**Crystals of four elements: density of states near the Fermi level and density**

This report covers 17 crystals of four elements. Their density of states near the Fermi level and density were obtained from PBE calculations carried out with GPAW 26.7.0.

```
crystal,structure,DOS within 0.2 eV of the Fermi level (states/eV per atom),density (g/cm³)
Na2WCl2F4,P4/mmm,0.87,3.143
TiSnAs2S2,Imm2,0.54,5.173
CuSnPF,P4/mmm,0.15,5.413
AlSnAsSe,P4/mmm,0.26,5.417
Ag2GePbS4,C2/m,0.32,6.375
Hf2Ti3B2C3,Cm,0.31,7.872
HfTiSiGe,Pmm2,0.52,7.961
LaCeTa2S2,P4mm,1.30,8.092
LiMgAuPd,F-43m,0.33,8.480
LaFePtGe2,I-4m2,0.93,9.287
Ni2PdPtGe4,Pm,0.30,9.619
Ta2NbV2C5,Immm,0.46,9.780
Co2PdPtGe4,Pm,0.33,9.810
PtSnPbC,P3m1,0.46,10.233
MgHfOs2C4,P4mm,0.50,10.796
La2AlAgAu4,R-3m,0.50,10.916
HfTaNbC3,P3m1,0.28,11.608
```

We looked for a trend between the density of states near the Fermi level and the density here and found none worth stating. For the 3 crystals that contain lanthanum, the density of states near the Fermi level averages 0.91 states/eV per atom, compared with 0.40 states/eV per atom for all the others. Sorted from the highest density of states near the Fermi level to the lowest density of states near the Fermi level, the list starts with LaCeTa2S2 at 1.30 states/eV per atom and ends with CuSnPF at 0.15 states/eV per atom.